We calculated the band gap and lattice parameter a of 15 crystals of space group P-43m that contain germanium using LDA as implemented in CP2K 2026.2. The table below collects the values. The mean atomic mass in the table was not a result of the calculations. It followed directly from the chemical formula.

```
crystal,band gap (eV),mean atomic mass (u),a (Å)
Si4GeC3,0.000,28,4.6120
Ge5C3,0.000,50,4.7869
Si4Ge3C,0.000,43,5.1830
Ge7C,0.000,65,5.3232
Si7Ge,0.354,34,5.4117
Si5Ge3,0.421,45,5.4582
Si3Ge5,0.466,56,5.5075
SiGe7,0.352,67,5.5625
ZrTi3Ni4Ge4,0.717,63,5.5916
Si3Ge4Sn,0.440,62,5.6109
Ge4Sn3C,0.000,82,5.6526
Ge7Sn,0.000,78,5.7031
Zr3TiNi4Ge4,0.736,71,5.7081
Ge5Sn3,0.000,90,5.9143
Ge3Sn5,0.000,101,6.1216
```

At one end of the range was Ge3Sn5, with a lattice parameter a of 6.1216 Å. At the other was Si4GeC3, with 4.6120 Å. Crystals with a higher mean atomic mass mostly had a larger lattice parameter a as well. The tendency did not hold for Ge5C3 and Si7Ge. Although Ge5C3 had the higher mean atomic mass, 50 u against 34 u, its lattice parameter a was smaller (4.7869 Å against 5.4117 Å). Among the 5 crystals that contain carbon, the lattice parameter a averaged 5.1115 Å, against 5.6589 Å among the rest.